For 10 point defects in crystals that contain bismuth, the change in volume per atom and distance to the site's neighbours were calculated with MACE-MPA-0 using MACE, and the results are collected in the table below.

```
crystal	crystal structure	defect	change in volume (%)	mean distance to neighbours (Å)
La5Bi3	P6_3/mcm	8.33% Sn	-0.138	3.5421
RbBi2	cubic Laves	6.25% Cd	-0.317	3.2511
In3TlBi3Sb	Amm2	16.7% Zn	-1.866	2.9356
CuAuSnBi	P3m1	In-doped, cell of 36 atoms	-0.156	2.8908
GaPt6Bi	P4/mmm	Hg-doped, cell of 32 atoms	1.146	2.8836
AlFeBi2O6	R3	Pb-doped, cell of 30 atoms	-0.313	2.5614
LiHf2BiO6	R3	Cd-doped, cell of 40 atoms	0.878	2.4369
BaBiO3	C2/m	4.17% N	-0.327	2.1891
Bi2SeO2	I4/mmm	6.25% Ru	-1.446	2.0112
Ca2NbBiO6	Amm2	Ta-doped, cell of 40 atoms	-0.137	1.8665
```

The change in volume per atom ranges from −1.866 % for In3TlBi3Sb with 16.7% Zn to 1.146 % for Hg-doped GaPt6Bi. Within this table, the distance to the site's neighbours and the change in volume per atom show no clear relation to each other.